**Mean nearest-neighbour distance and density of crystals of the Cu3Au type**

For this table we took 9 crystals of the Cu3Au type and ran MACE-MPA-0 calculations in MACE 0.3.16 to get their mean nearest-neighbour distance and density. Unlike the other columns, the mean atomic mass needed no calculation, since the formula fixed it.

```json
[
  {"crystal": "Li3Ti", "mean atomic mass (u)": 17.17, "mean nearest-neighbour distance (Å)": 2.944, "density (g/cm³)": 1.581},
  {"crystal": "LiAl3", "mean atomic mass (u)": 21.97, "mean nearest-neighbour distance (Å)": 2.850, "density (g/cm³)": 2.229},
  {"crystal": "ScAl3", "mean atomic mass (u)": 31.48, "mean nearest-neighbour distance (Å)": 2.903, "density (g/cm³)": 3.021},
  {"crystal": "NbAl3", "mean atomic mass (u)": 43.46, "mean nearest-neighbour distance (Å)": 2.823, "density (g/cm³)": 4.537},
  {"crystal": "Nb3Ni", "mean atomic mass (u)": 84.35, "mean nearest-neighbour distance (Å)": 2.850, "density (g/cm³)": 8.558},
  {"crystal": "MgPd3", "mean atomic mass (u)": 85.89, "mean nearest-neighbour distance (Å)": 2.821, "density (g/cm³)": 8.984},
  {"crystal": "TaMo3", "mean atomic mass (u)": 117.20, "mean nearest-neighbour distance (Å)": 2.888, "density (g/cm³)": 11.422},
  {"crystal": "LiAu3", "mean atomic mass (u)": 149.46, "mean nearest-neighbour distance (Å)": 2.883, "density (g/cm³)": 14.646},
  {"crystal": "Ir3Pb", "mean atomic mass (u)": 195.96, "mean nearest-neighbour distance (Å)": 2.862, "density (g/cm³)": 19.639}
]
```

Of all the crystals, Li3Ti had the largest mean nearest-neighbour distance, 2.944 Å, and MgPd3 had the smallest mean nearest-neighbour distance, 2.821 Å. The mean nearest-neighbour distances and mean atomic masses in the table did not line up in any clear way.